## Crystals of three elements: cohesive energies

Given: the cohesive energies of 10 crystals of three elements, as calculated with PBE in the unnamed plane-wave code. The mean atomic mass is not a calculated result. It follows from the formula.

```
crystal         structure  mean atomic mass (u)  cohesive energy (eV/atom)
ZrGeTe             P4/nmm                    97                        4.9
CsGeBr3             Pm-3m                    89                        2.8
CdSiAs2             I-42d                    73                        2.9
InGaP2                R3m                    62                        3.3
CsCdF3   cubic perovskite                    60                        3.4
RbCdF3   cubic perovskite                    51                        3.4
ZrSiS              P4/nmm                    50                        5.8
CsCaF3   cubic perovskite                    46                        4.7
ZrSiO              P4/nmm                    45                        6.4
HfSiO4           I4_1/amd                    45                        7.0
```

- At 7.0 eV/atom, the cohesive energy of HfSiO4 is the highest. At 2.8 eV/atom, that of CsGeBr3 is the lowest.
- As a tendency, the mean atomic mass is lower where the cohesive energy is higher.
- ZrGeTe breaks this tendency: its cohesive energy is higher than that of InGaP2 (4.9 eV/atom against 3.3 eV/atom), yet its mean atomic mass is higher (97 u against 62 u).
- The mean cohesive energy is 5.5 eV/atom among the 4 crystals that contain silicon and 3.8 eV/atom among the rest.